# Work function, density of states near the Fermi level and mean nearest-neighbour distance across a set of films that contain tantalum

We have now calculated the work function, density of states near the Fermi level and mean nearest-neighbour distance for 11 films that contain tantalum, using r2SCAN in the unnamed plane-wave code, and the results are collected in the table.

| crystal | crystal structure | film | work function (eV) | DOS within 0.2 eV of the Fermi level (states/eV per atom) | mean nearest-neighbour distance (Å) |
|---|---|---|---|---|---|
| Ta8Au(110) | I4/mmm | 20.4 Å | 4.817 | 0.9 | 2.82 |
| Ta8Pd(100) | I4/mmm | 19.3 Å | 3.912 | 0.9 | 2.80 |
| Sc2Ta2GaAs(110) | F222 | 4.5 Å | 3.828 | 0.7 | 2.70 |
| Hf2TaSi2(100) | P4/mbm | 10.2 Å | 3.980 | 0.7 | 2.58 |
| Zr2TiTaSi4(100) | – | 8 Å, Ta at the surface | 3.857 | 0.5 | 2.50 |
| TiTaAlC(11-20) | P-3m1 | 4.6 Å | 3.821 | 0.6 | 2.23 |
| Zr3TaW2C6(11-20) | – | 9 Å, Ta at the surface | 3.646 | 0.5 | 2.15 |
| TaNb2N3(11-20) | P-6m2 | 8.8 Å | 4.293 | 0.5 | 2.15 |
| ZrTa2C3(10-10) | P-3m1 | 8.3 Å | 4.532 | 0.3 | 2.08 |
| TaNbC2(11-20) | P-6m2 | 5.6 Å | 3.804 | 0.2 | 2.08 |
| Zr2TaSiC4(11-20) | P3m1 | 8.5 Å | 3.190 | 0.3 | 2.01 |

At the top end of the mean nearest-neighbour distance column is Ta8Au(110) (2.82 Å), and at the bottom end is Zr2TaSiC4(11-20) (2.01 Å). Where the density of states near the Fermi level is higher, the mean nearest-neighbour distance is usually larger too. The trend does not hold for Zr2TaSiC4(11-20) compared with TaNbC2(11-20). With 0.3 states/eV per atom against 0.2 states/eV per atom, Zr2TaSiC4(11-20) has the higher density of states near the Fermi level, but its mean nearest-neighbour distance of 2.01 Å is smaller than that of TaNbC2(11-20), which is 2.08 Å.